With LDA in GPAW, we calculate the band gaps of 16 crystals of space group I-42m and list them below. PBEsol supplies the relaxed structures on which these calculations rest. The mean atomic mass does not come from the calculations. It follows from the formula. We cannot tell from such calculations whether every crystal here can be made. A few of them exist only on paper.

| crystal | band gap (eV) | mean atomic mass (u) |
|---|---|---|
| B4AsP3 | 1.200 | 26.4 |
| K3NbO8 | 2.737 | 28.2 |
| LiLaTi2O6 | 2.095 | 33.8 |
| LaAl2FeO6 | 0.461 | 34.5 |
| KLaTi2O6 | 1.946 | 37.0 |
| Zn2GaCuS4 | 1.233 | 49.0 |
| LaAl2BiO6 | 2.469 | 49.8 |
| Cu2HgGeS4 | 0.000 | 66.1 |
| BaSrHf2O6 | 3.805 | 67.8 |
| Cu2HgSnS4 | 0.000 | 71.8 |
| Ga4Sb2AsP | 0.000 | 78.5 |
| CdCu2SnSe4 | 0.000 | 84.3 |
| GaIn3Se4 | 0.000 | 91.3 |
| MnAg2GeTe4 | 0.000 | 106.7 |
| CdCu2SnTe4 | 0.000 | 108.6 |
| AlCd2AuTe4 | 0.278 | 119.9 |

On the whole, the crystals with the larger band gap have the lower mean atomic mass. Compare BaSrHf2O6 and B4AsP3. The band gap of BaSrHf2O6 is larger, 3.805 eV against 1.200 eV, but its mean atomic mass is higher: 67.8 u against 26.4 u. Another exception appears when we compare AlCd2AuTe4 with Cu2HgGeS4. Although AlCd2AuTe4 shows the larger band gap (0.278 eV against 0.000 eV for Cu2HgGeS4), its mean atomic mass is higher, with 119.9 u against 66.1 u. The mean band gap comes to 2.252 eV for the 6 crystals that contain oxygen, against 0.271 eV for the rest.